# Band gap, lattice parameter a and density for a set of crystals of space group P4mm that contain fluorine

The following values of the band gap, lattice parameter a and density refer to 6 crystals of space group P4mm that contain fluorine and were obtained from PBE calculations performed with Quantum ESPRESSO.

```
crystal      band gap (eV)  a (Å)  density (g/cm³)
CsRbClF                4.8   4.46             3.18
CsTlBrF                2.8   4.54             4.78
Ba2IBrF2               4.4   4.58             5.00
NaBiCl2F2              2.7   4.03             5.13
NaBiI2F2               1.5   4.36             5.34
BaSrZn2N2F2            1.3   3.78             5.61
```

In general, a larger band gap goes together with a lower density in this set, although the relation is not strict. Ba2IBrF2 and CsTlBrF illustrate that the relation is not strict: Ba2IBrF2 has the larger band gap of the two (4.4 eV against 2.8 eV), yet the higher density (5.00 g/cm³ against 4.78 g/cm³). With 4.8 eV, CsRbClF shows the largest band gap of the set, while BaSrZn2N2F2, with 1.3 eV, shows the smallest.